### Maximum gap near the Fermi level and change in volume per atom of chlorine-doped crystals

For 12 chlorine-doped crystals, this entry gives maximum gap near the Fermi level and change in volume per atom as obtained from PBE+D3(BJ) calculations in VASP.

<table>
<tr><th>crystal</th><th>crystal structure</th><th>defect</th><th>max. gap near the Fermi level (eV)</th><th>change in volume (%)</th></tr>
<tr><td>SnS2</td><td>P6_3mc</td><td>Cl-doped, cell of 24 atoms</td><td>1.017</td><td>0.957</td></tr>
<tr><td>Sn4Se3S5</td><td>Pm</td><td>Cl-doped, cell of 24 atoms</td><td>0.619</td><td>-0.030</td></tr>
<tr><td>WMoSe4</td><td>P-6m2</td><td>Cl-doped, −1.6% biaxial strain in the (0001) plane, cell of 24 atoms</td><td>0.594</td><td>-0.270</td></tr>
<tr><td>WMoSe3S</td><td>P3m1</td><td>Cl-doped, cell of 24 atoms</td><td>0.558</td><td>-1.062</td></tr>
<tr><td>WS2</td><td>P6_3/mmc</td><td>Cl-doped, +2% biaxial strain in the (0001) plane, cell of 24 atoms</td><td>0.538</td><td>0.070</td></tr>
<tr><td>WMoS4</td><td>R3m</td><td>Cl-doped, cell of 24 atoms</td><td>0.515</td><td>0.449</td></tr>
<tr><td>TiSnS4</td><td>P-3m1</td><td>Cl-doped, cell of 24 atoms</td><td>0.457</td><td>0.521</td></tr>
<tr><td>WMoSe2S2</td><td>P3m1</td><td>Cl-doped, cell of 24 atoms</td><td>0.444</td><td>-0.741</td></tr>
<tr><td>HfSe2</td><td>CdI2 type</td><td>Cl-doped, cell of 27 atoms</td><td>0.402</td><td>-0.900</td></tr>
<tr><td>HfSnSe4</td><td>P-3m1</td><td>Cl-doped, cell of 24 atoms</td><td>0.375</td><td>-0.861</td></tr>
<tr><td>WMoTe2S2</td><td>P3m1</td><td>Cl-doped, cell of 24 atoms</td><td>0.276</td><td>0.440</td></tr>
<tr><td>Bi3Te2Se</td><td>P3m1</td><td>Cl-doped, cell of 36 atoms</td><td>0.254</td><td>1.002</td></tr>
</table>

In this set the change in volume per atom is largest for Cl-doped Bi3Te2Se (1.002 %) and smallest for Cl-doped WMoSe3S (-1.062 %). The maximum gap near the Fermi level gives little guide to the change in volume per atom here. Split by whether they contain selenium, the crystals give mean changes in volume per atom of -0.409 % for the 7 that do and 0.487 % for the others.